Listed below are the elastic constant C11 and elastic constant C12 of 20 crystals of two elements, as calculated in VASP with MS2.

| crystal | C11 (GPa) | C12 (GPa) |
|---|---|---|
| InSb (zinc blende) | 60.0 | 34.01 |
| SnSb (rock salt) | 146.7 | 20.99 |
| PbSe (rock salt) | 138.9 | 12.28 |
| TaC (rock salt) | 764.9 | 139.59 |
| HfC (rock salt) | 559.1 | 106.04 |
| MgTe (wurtzite) | 57.0 | 31.11 |
| GaAs (zinc blende) | 102.7 | 56.63 |
| ScAl (CsCl type) | 98.8 | 72.50 |
| TaN (rock salt) | 771.5 | 153.97 |
| AlRh (CsCl type) | 327.2 | 161.01 |
| InSb (rock salt) | 124.5 | 23.55 |
| InAs (zinc blende) | 77.8 | 44.78 |
| PbS (rock salt) | 150.7 | 17.18 |
| SiPb (zinc blende) | 73.8 | 35.67 |
| GaN (wurtzite) | 342.0 | 142.01 |
| InN (rock salt) | 268.5 | 116.45 |
| AlNi (CsCl type) | 229.0 | 153.56 |
| GaN (rock salt) | 394.1 | 172.69 |
| HfN (rock salt) | 648.2 | 118.04 |
| TiN (rock salt) | 665.8 | 129.46 |

Among these crystals, the elastic constant C12 is highest for GaN (rock salt) (172.69 GPa) and lowest for PbSe (12.28 GPa). The elastic constant C12 and the elastic constant C11 tend to increase together: crystals with a higher elastic constant C12 mostly show a higher elastic constant C11. Compared with PbS, InAs has the higher elastic constant C12 (44.78 GPa against 17.18 GPa) and nevertheless the lower elastic constant C11 (77.8 GPa against 150.7 GPa), contrary to the tendency.